## Crystals of two elements: shortest interatomic distance and density

The table below lists the shortest interatomic distance and density of 17 crystals of two elements. I calculate all values with r2SCAN in the unnamed plane-wave code.

```
crystal    structure  shortest distance (Å)  density (g/cm³)
TiSb       CsCl type                   2.95             7.14
BeBr2       P4_2/mnm                   2.29             3.71
NbSi2         P6_422                   2.56             5.67
InN         wurtzite                   2.16             6.86
FeS2            Pa-3                   2.15             5.05
LiCl       rock salt                   2.56             2.11
CdO        rock salt                   2.35             8.17
VSi2          P6_422                   2.46             4.74
ZnCu       CsCl type                   2.53             8.61
NaCl     zinc blende                   2.67             1.65
SnO2          rutile                   2.06             6.90
LiH        rock salt                   2.00             0.82
Co2Si           Pnma                   2.27             7.75
BiAs     zinc blende                   2.88             6.40
ZnF2         anatase                   2.02             4.48
CoSi2          Fm-3m                   2.30             5.09
NbP           I4_1md                   2.54             6.44
```

ZnCu has the highest density in the table, 8.61 g/cm³, and LiH the lowest, 0.82 g/cm³. Between the shortest interatomic distance and the density, this table shows no clear relation. LiCl has a density of 2.11 g/cm³ and NbP one of 6.44 g/cm³, although their shortest interatomic distance is almost the same (2.56 Å and 2.54 Å).